**Calculated maximum atomic spin moment and maximum gap near the Fermi level for point defects in crystals that contain lithium**

Calculated maximum atomic spin moment and maximum gap near the Fermi level for 12 point defects in crystals that contain lithium. Method r2SCAN, program VASP.

```
crystal,crystal structure,defect,max. spin moment of an atom (μB),max. gap near the Fermi level (eV)
LiNbO3,R3c,"Pb-doped, cell of 40 atoms",0.161,2.9
Li2TaNbO6,R3,"Zr-doped, cell of 40 atoms",0.116,3.9
Li4Co3OF8,Cm,"Fe-doped, cell of 48 atoms",3.791,0.6
Li3NbS4,P-43m,25% As,0.328,2.0
LiNbO2,P6_3/mmc,25% Ti,0.791,2.0
Li3AlGa2O6,C2/m,"Li vacancy (site 2 of 2), cell of 35 atoms",0.112,5.2
Li2TiF6,P4_2/mnm,"Bi-doped, cell of 36 atoms",0.239,2.1
Li7NbO6,R3,"Nb interstitial, cell of 29 atoms",0.951,2.6
Li4HN,I4_1/a,"Si-doped, cell of 60 atoms",0.211,1.0
Li2O,Pnma,12.5% P,0.325,2.1
LiCr3O8,Pnnm,"Mg-doped, cell of 48 atoms",2.759,1.0
LiMnF3,R-3,"Cd-doped, cell of 40 atoms",4.607,1.5
```

The Li vacancy in Li3AlGa2O6 has the largest maximum gap near the Fermi level in the table, 5.2 eV. Fe-doped Li4Co3OF8 has the smallest, 0.6 eV. Where the maximum atomic spin moment is larger, the maximum gap near the Fermi level is mostly smaller. Counterexample: maximum atomic spin moment of the Nb interstitial in Li7NbO6 is larger than that of Si-doped Li4HN (0.951 μB, 0.211 μB), yet the maximum gap near the Fermi level of the Nb interstitial in Li7NbO6 is larger (2.6 eV, 1.0 eV). Averaged over the 3 crystals that contain fluorine, the maximum gap near the Fermi level is 1.4 eV. Over the rest it is 2.5 eV.